## Sheets that contain selenium, calculated effective hole mass and effective electron mass

This section collects effective hole mass and effective electron mass for 7 sheets that contain selenium. All values are my own PBE results from PySCF. The crystal structures were relaxed beforehand with PBEsol.

| crystal | hole mass (mₑ) | electron mass (mₑ) |
|---|---|---|
| Mo2Se3S | 0.6 | 0.59 |
| AlGaTl2Te2Se2 | 0.2 | 0.17 |
| AlGaIn2Te2Se2 | 0.2 | 0.19 |
| Ge4TeSeS2 | 0.2 | 0.18 |
| BiSbSe3 | 0.5 | 0.12 |
| Pb4TeSeS2 | 0.2 | 0.17 |
| Hf2Se3S | 0.2 | 0.30 |

At the top end of effective electron mass is Mo2Se3S with 0.59 mₑ. At the bottom end is BiSbSe3 with 0.12 mₑ. In this set, knowing the effective hole mass of a crystal tells little about its effective electron mass. The 4 crystals that contain tellurium have a mean effective electron mass of 0.18 mₑ, against 0.34 mₑ for the others.